Surface energy, electron affinity and minimum direct gap for a set of films that contain arsenic

Each of the 15 films that contain arsenic in the table was calculated with PBEsol using VASP 6.6.1, and the columns give their surface energy, electron affinity and minimum direct gap.

```
crystal             crystal structure    film  surface energy (J/m²)  electron affinity (eV)  minimum direct gap (eV)
Al2In3As2P3(11-20)                R3m   8.2 Å                    0.6                    4.08                    1.489
GaIn2As2P(010)                   Imm2   4.2 Å                    0.5                    4.01                    0.969
Al2Ga3As5(11-20)                  R3m   6.0 Å                    0.8                    5.00                    0.384
Ga4SbAsP2(11-20)                  R3m   8.0 Å                    0.6                    4.11                    1.308
Ga3InSbAs3(010)                    Cm  10.4 Å                    0.6                    4.22                    0.684
AlGa2As3(11-20)                  P3m1   4.0 Å                    0.6                    3.76                    1.736
Ga5InAs6(010)                      Cm  12.2 Å                    0.7                    4.13                    0.876
InBAs2(11-20)                     R3m   7.6 Å                    0.2                    4.35                    0.625
Ga3In2SbAs4(010)                   Cm   6.3 Å                    0.6                    4.69                    0.629
Ga3AsP2(100)                     Imm2   3.9 Å                    0.6                    3.78                    1.851
Ga4InAs5(100)                     I-4  13.7 Å                    0.9                    4.25                    0.797
AlIn2Sb2As(100)                  Imm2   4.4 Å                    0.4                    3.78                    1.258
PdPtAs4(001)                   P2_1/c   6.0 Å                    1.0                    4.75                    0.360
In2BAsP2(100)                   I-4m2   3.8 Å                    0.4                    4.09                    0.257
Ga3SbAs2(11-20)                  P3m1   8.3 Å                    0.6                    4.03                    1.009
```

If the crystals are compared in pairs, the one with the larger minimum direct gap mostly has the smaller electron affinity. Ga3In2SbAs4(010) and In2BAsP2(100) show that the rule can fail. The minimum direct gap is larger for Ga3In2SbAs4(010) (0.629 eV) than for In2BAsP2(100) (0.257 eV), whereas the electron affinity is larger for Ga3In2SbAs4(010) (4.69 eV) than for In2BAsP2(100) (4.09 eV). The electron affinity ranges from 3.76 eV for AlGa2As3(11-20) to 5.00 eV for Al2Ga3As5(11-20).